Formation energies of crystals that contain silver

For 13 crystals that contain silver, I computed the formation energies with VASP at the RPA@r2SCAN level, and the results are collected in the following table. I took the structures from an earlier relaxation with r2SCAN. The mean atomic mass follows directly from the formula and does not depend on the calculations.

| crystal | structure | mean atomic mass (u) | formation energy (eV/atom) |
|---|---|---|---|
| LiAl2AgO4 | P-6m2 | 29 | −2.52 |
| AgGeBO4 | I-4 | 36 | −1.74 |
| Al7Ag | Fm-3m | 37 | 0.01 |
| CsAl2AgO4 | P-6m2 | 45 | −2.06 |
| GaAgO2 | R-3m | 52 | −1.43 |
| AgGaS2 | P3m1 | 60 | −0.58 |
| AgGaS2 | R-3m | 60 | −0.57 |
| CoCuAgSn | Pmmm | 87 | 0.14 |
| Nb3Ag | Fm-3m | 97 | 0.28 |
| NbAg3 | Fm-3m | 104 | 0.36 |
| AgPd | WC type | 107 | −0.07 |
| AgPtMo2 | Pmm2 | 124 | 0.10 |
| AgPt | WC type | 151 | −0.06 |

- At 0.36 eV/atom, the formation energy of NbAg3 is the highest in the set. The lowest formation energy belongs to LiAl2AgO4, with −2.52 eV/atom.
- The table shows a general trend of higher formation energies in crystals with higher mean atomic masses.
- AgPt does not fit this tendency: its mean atomic mass is higher than that of Nb3Ag (151 u against 97 u), yet its formation energy is lower (−0.06 eV/atom against 0.28 eV/atom).
- The 4 crystals that contain oxygen have a mean formation energy of −1.94 eV/atom, and the others one of −0.04 eV/atom.